We calculate minimum direct gaps for 13 crystals that contain zirconium with RPBE, running PySCF 2.15.1, and list the results below. The structures come from an earlier relaxation with PBE, a different method from the one used here. The column of mean atomic mass comes from the chemical formula alone.

| crystal | structure | minimum direct gap (eV) | mean atomic mass (u) |
|---|---|---|---|
| Ba2ZrTiO6 | Pmm2 | 2.3 | 51.0 |
| ZrHfO4 | P-4m2 | 4.3 | 55.6 |
| BaCaZr2O6 | Amm2 | 3.8 | 45.6 |
| PbZrO3 | cubic perovskite | 2.4 | 69.3 |
| Ba2ZrTiO6 | Fm-3m | 2.3 | 51.0 |
| Ba2ZrTiO6 | P4/mmm | 2.3 | 51.0 |
| BaZr2PbO6 | Amm2 | 3.8 | 62.3 |
| Ba2ZrTiO6 | P4mm | 2.4 | 51.0 |
| BaZr2SnO6 | Amm2 | 3.5 | 53.4 |
| ZrO2 | fluorite | 3.9 | 41.1 |
| Ca2ZrTiO6 | Fm-3m | 2.5 | 31.5 |
| Sr2ZrTiO6 | Fm-3m | 2.4 | 41.0 |
| ZrTiGe2O6 | Fm-3m | 1.6 | 38.0 |

The minimum direct gap is largest for ZrHfO4 (4.3 eV) and smallest for ZrTiGe2O6 (1.6 eV). The minimum direct gap and the mean atomic mass vary here without any clear connection. Among these crystals, 7 contain titanium. Their minimum direct gap averages 2.3 eV, while the rest average 3.6 eV. The minimum direct gap declines steadily down the group: Ca2ZrTiO6 2.5 eV, Sr2ZrTiO6 2.4 eV, Ba2ZrTiO6 (Fm-3m) 2.3 eV. Only one element differs between neighbours.